Computed band gap on the k-point mesh, maximum atomic spin moment and volume per atom for crystals of space group Pnma that contain oxygen

Calculated values of band gap on the k-point mesh, maximum atomic spin moment and volume per atom for 11 crystals of space group Pnma that contain oxygen are collected in the table. The calculations used PBE+U in VASP. Gaps under 0.1 eV are given as zero. Unlike the other columns, the mean atomic mass comes from the formula, not from the calculations.

```
crystal    gap on the k-point mesh (eV)  max. spin moment of an atom (μB)  mean atomic mass (u)  volume per atom (Å³)
BaYNiO4                            0.00                              1.41                  49.8                  13.5
RbCrTl2O3                          0.00                              2.90                  84.9                  21.2
GdMnO3                             0.53                              6.83                  52.0                  12.1
SrVInO4                            1.60                              1.91                  45.3                  12.8
GaCdCoO4                           1.64                              0.00                  43.6                  10.2
Ba2CrO4                            1.90                              1.95                  55.8                  17.5
CsMnAsO4                           2.40                              4.58                  46.7                  21.1
NaVMnO4                            2.74                              4.60                  27.6                  13.0
RbVNiO4                            3.09                              1.77                  37.0                  19.0
KVPbO4                             3.28                              0.00                  51.6                  17.3
RbVO2F2                            3.56                              0.00                  34.4                  19.9
```

The volume per atom is largest for RbCrTl2O3 (21.2 Å³) and smallest for GaCdCoO4 (10.2 Å³). Here, knowing the band gap on the k-point mesh of a crystal says little about its volume per atom.